# Bulk modulus and shear modulus of crystals that contain lithium: calculated values

This table gives calculated values of the bulk modulus and shear modulus for 11 crystals that contain lithium. The calculations used PET-OMat-S and were carried out in UPET 0.3.1.

```
crystal             bulk modulus (GPa)  shear modulus (GPa)
LiErTa (P6_3/mmc)                   66                23.14
LiYAlSi2 (Imm2)                     66                29.93
LiLaGeP2 (Pmmm)                     62                28.15
Li2ZnGe (F-43m)                     50                33.89
CaLi3MnP3 (R-3)                     45                26.83
LiScTe2 (R-3m)                      35                21.95
LiCuBrCl (Pm)                       32                 9.35
Li2Al (Cmcm)                        31                25.97
LiMg2 (P-6m2)                       27                15.75
Rb2Li2SeS (P2_1/m)                  22                14.54
K2LiAs (Cmcm)                       16                 8.21
```

A higher shear modulus is, for the most part, accompanied by a higher bulk modulus. One deviation concerns Li2ZnGe and LiErTa. The shear modulus is higher for Li2ZnGe, at 33.89 GPa against 23.14 GPa, but the bulk modulus of Li2ZnGe, 50 GPa, is lower than that of LiErTa, 66 GPa. These calculations make no statement about whether the crystals can all be obtained, and certain of them are known only as computed structures.